## Formation energy, Poisson's ratio, longitudinal speed of sound and mean nearest-neighbour distance of crystals that contain iridium

For 9 crystals that contain iridium, the formation energy, Poisson's ratio, longitudinal speed of sound and mean nearest-neighbour distance were calculated with PET-OMat-S. The program used was UPET. The table below shows the results.

| crystal | structure | formation energy (eV/atom) | Poisson's ratio | longitudinal speed of sound (km/s) | mean nearest-neighbour distance (Å) |
|---|---|---|---|---|---|
| PtIr7 | Fmm2 | 0.1140 | 0.3615 | 4.558 | 2.726 |
| TaCoCuIr | Pmmm | -0.2783 | 0.3013 | 5.020 | 2.627 |
| Ir3Te5Se | Cm | -0.2872 | 0.2884 | 3.755 | 2.621 |
| ZrIrSi2 | Pmn2_1 | -0.7277 | 0.3546 | 5.195 | 2.566 |
| Fe2Ni4PtIr | Pmm2 | -0.0951 | 0.1836 | 4.474 | 2.522 |
| Pd4Ir4Si7Ge | Pm | -0.6120 | 0.3143 | 5.169 | 2.432 |
| CoPtIr2Si4 | Pm | -0.6476 | 0.3052 | 5.309 | 2.379 |
| Ni3IrSi2Ge2 | Pm | -0.4168 | 0.3230 | 5.275 | 2.356 |
| Ni7IrSi8 | Cm | -0.5112 | 0.3203 | 6.179 | 2.305 |

The formation energy and the longitudinal speed of sound tend to move in opposite directions: a higher formation energy usually goes with a lower longitudinal speed of sound. The tendency does not hold for Ni7IrSi8 and ZrIrSi2. For Ni7IrSi8, the formation energy is -0.5112 eV/atom and the longitudinal speed of sound is 6.179 km/s. For ZrIrSi2, they are -0.7277 eV/atom and 5.195 km/s. So Ni7IrSi8 has the higher formation energy but the higher longitudinal speed of sound. The tendency also fails for PtIr7 and Ir3Te5Se. PtIr7 has the higher formation energy of the two (0.1140 eV/atom and -0.2872 eV/atom), yet the longitudinal speed of sound of PtIr7, 4.558 km/s, is higher than the 3.755 km/s of Ir3Te5Se. Averaged over the 5 crystals that contain silicon, the formation energy is -0.5831 eV/atom. Averaged over the rest, it is -0.1366 eV/atom. The formation energy is highest for PtIr7, at 0.1140 eV/atom, and lowest for ZrIrSi2, at -0.7277 eV/atom.